Films that contain titanium: calculated electron affinity, mean nearest-neighbour distance and minimum direct gap

The electron affinity, mean nearest-neighbour distance and minimum direct gap of 8 films that contain titanium were obtained from r2SCAN calculations performed with VASP 6.6.1 and are collected in the table.

\begin{tabular}{lrrrrr}
\hline
crystal & crystal structure & film & electron affinity (eV) & mean nearest-neighbour distance (Å) & minimum direct gap (eV) \\
\hline
TiGeO4(100) & I-4m2 & 3.7 Å & 4.48 & 1.8242 & 4.40 \\
HfTiO4(100) & Pmma & 3.9 Å & 4.23 & 1.9030 & 3.40 \\
TiO2(001) & Pnma & 4.5 Å & 4.10 & 1.8553 & 2.55 \\
TiWO4(100) & Pmn2\_1 & 5.7 Å & 3.84 & 1.8487 & 0.37 \\
TiSi3C4(11-20) & P3m1 & 7.8 Å & 3.79 & 1.8488 & 1.00 \\
TiSiC2(11-20) & P3m1 & 4.9 Å & 3.71 & 1.8652 & 0.70 \\
Sr2TiSnO6(100) & P4/mbm & 8.5 Å & 3.65 & 2.0390 & 2.83 \\
MgTiO3(001) & C2/m & 6.4 Å & 3.57 & 1.9081 & 3.54 \\
\hline
\end{tabular}

The extremes of the mean nearest-neighbour distance are given by Sr2TiSnO6(100) with 2.0390 Å at the upper end and by TiGeO4(100) with 1.8242 Å at the lower end. Where the electron affinity is larger, the mean nearest-neighbour distance is mostly smaller. HfTiO4(100) goes against this: its electron affinity is larger than that of TiSi3C4(11-20) (4.23 eV against 3.79 eV), yet its mean nearest-neighbour distance is larger (1.9030 Å against 1.8488 Å).